Calculated change in volume per atom, distance to the site's neighbours and maximum gap near the Fermi level of oxygen-doped crystals that contain nitrogen

The table lists the change in volume per atom, distance to the site's neighbours and maximum gap near the Fermi level of 13 oxygen-doped crystals that contain nitrogen, as calculated with PBE in Quantum ESPRESSO 7.5.

| crystal | crystal structure | defect | change in volume (%) | mean distance to neighbours (Å) | max. gap near the Fermi level (eV) |
|---|---|---|---|---|---|
| Ca2HN | P-3m1 | O-doped, cell of 36 atoms | -1.1 | 2.425 | 1.633 |
| YScAlN3 | P3m1 | O-doped, cell of 24 atoms | -0.4 | 2.271 | 0.428 |
| YSc2N3 | Immm | O-doped, cell of 30 atoms | -0.4 | 2.366 | 0.214 |
| YSc4N5 | C2/m | O-doped, cell of 30 atoms | -0.4 | 2.321 | 0.206 |
| CsLaNF | R3m | O-doped, cell of 28 atoms | -0.1 | 2.458 | 1.596 |
| Sc3In2N5 | C2/m | O-doped, cell of 30 atoms | 0.0 | 2.362 | 1.210 |
| YSc2In2N5 | Cm | O-doped, cell of 30 atoms | 0.1 | 2.380 | 1.312 |
| Si3N4 | P6_3/m | O-doped, cell of 42 atoms | 0.5 | 1.817 | 4.026 |
| ScAl2InN4 | Pm | O-doped, cell of 32 atoms | 0.7 | 2.124 | 1.628 |
| ScInN2 | P3m1 | O-doped, +3.6% biaxial strain in the (0001) plane, cell of 36 atoms | 0.8 | 2.232 | 0.774 |
| Ca3BN3 | P4/mmm | O-doped, cell of 28 atoms | 1.0 | 1.331 | 0.289 |
| GaAl3N4 | Pm | O-doped, cell of 32 atoms | 1.1 | 2.027 | 2.329 |
| Ge2SiN4 | P2_1/m | O-doped, cell of 28 atoms | 1.7 | 1.889 | 1.871 |

Of all crystals in the table, O-doped Ca2HN has the smallest change in volume per atom (-1.1 %) and O-doped Ge2SiN4 the largest (1.7 %). A tendency can be seen for the change in volume per atom to be smaller in crystals whose distance to the site's neighbours is larger. This does not hold for every pair. O-doped YSc2In2N5 has a larger distance to the site's neighbours than O-doped YScAlN3 (2.380 Å against 2.271 Å), but a larger change in volume per atom (0.1 % against -0.4 %). Averaged over the 4 crystals that contain yttrium, the change in volume per atom is -0.3 %. For the remaining crystals, the average is 0.5 %.